# Computed distance to the site's neighbours and maximum gap near the Fermi level for point defects in crystals that contain molybdenum

For 8 point defects in crystals that contain molybdenum, the table gives the distance to the site's neighbours and maximum gap near the Fermi level. These are calculated values, obtained with PBEsol in GPAW.

\begin{tabular}{lrrrr}
\hline
crystal & crystal structure & defect & mean distance to neighbours (Å) & max. gap near the Fermi level (eV) \\
\hline
MoF3 & R-3c & W-doped, cell of 32 atoms & 2.026 & 0.82 \\
MoS2 & – & 4.17\% P, sheet & 2.379 & 1.52 \\
MoN2 & P6\_3/mmc & V-doped, cell of 24 atoms & 2.038 & 0.84 \\
W2MoSe2S4 & – & 25\% Fe, sheet & 2.324 & 0.50 \\
Mo2TeSeS2 & – & 8.33\% Fe, sheet & 2.375 & 0.40 \\
W3MoO12 & P4 & F-doped, cell of 32 atoms & 2.004 & 0.26 \\
MoSeS & – & 25\% As, sheet & 2.576 & 1.47 \\
MoSe2 & – & 8.33\% Nb, sheet & 2.560 & 1.50 \\
\hline
\end{tabular}

- The distance to the site's neighbours is largest for MoSeS with 25% As, with 2.576 Å, and smallest for F-doped W3MoO12, with 2.004 Å.
- As a rule, the distance to the site's neighbours is larger where the maximum gap near the Fermi level is larger, with some exceptions.
- The trend does not hold for W-doped MoF3 and Mo2TeSeS2 with 8.33% Fe. With 0.82 eV against 0.40 eV, W-doped MoF3 has the larger maximum gap near the Fermi level, and still its distance to the site's neighbours, at 2.026 Å, is smaller than that of Mo2TeSeS2 with 8.33% Fe, at 2.375 Å.
- Taking only the 4 crystals that contain selenium, the mean distance to the site's neighbours is 2.459 Å. The remaining crystals average 2.112 Å.